### Calculated Fermi velocity and density of states near the Fermi level of crystals of two elements

Listed here are the Fermi velocity and density of states near the Fermi level of 10 crystals of two elements, as obtained from SCAN calculations run in VASP 6.6.1. The crystal structures had been relaxed with LDA before these calculations. Unlike the other columns, the mean atomic mass is taken from the formula, not from the calculations.

```
crystal  structure  mean Fermi velocity (×10⁵ m/s)  mean atomic mass (u)  DOS within 0.2 eV of the Fermi level (states/eV per atom)
CdAg3       I4/mmm                            14.7                   109                                                       0.25
SiC        WC type                            11.5                    20                                                       0.26
PdSi     CsCl type                             9.6                    67                                                       0.30
NiSi        P4/mmm                             4.9                    43                                                       0.36
CaAg3       I4/mmm                             8.3                    91                                                       0.40
HfSi          Cmmm                             5.9                   103                                                       0.40
HfP      NiAs type                             5.5                   105                                                       0.44
VP       NiAs type                             2.7                    41                                                       0.56
Co2Pd    CdI2 type                             4.2                    75                                                       0.73
DyY        WC type                             1.5                   126                                                       2.24
```

Of the crystals in the table, DyY has the highest density of states near the Fermi level (2.24 states/eV per atom) and CdAg3 the lowest (0.25 states/eV per atom). As a rule, the Fermi velocity is lower where the density of states near the Fermi level is higher, though the rule is not strict. One exception is CaAg3. Its density of states near the Fermi level is higher than that of NiSi (0.40 states/eV per atom against 0.36 states/eV per atom), and still its Fermi velocity, at 8.3 ×10⁵ m/s, is higher than that of NiSi, at 4.9 ×10⁵ m/s.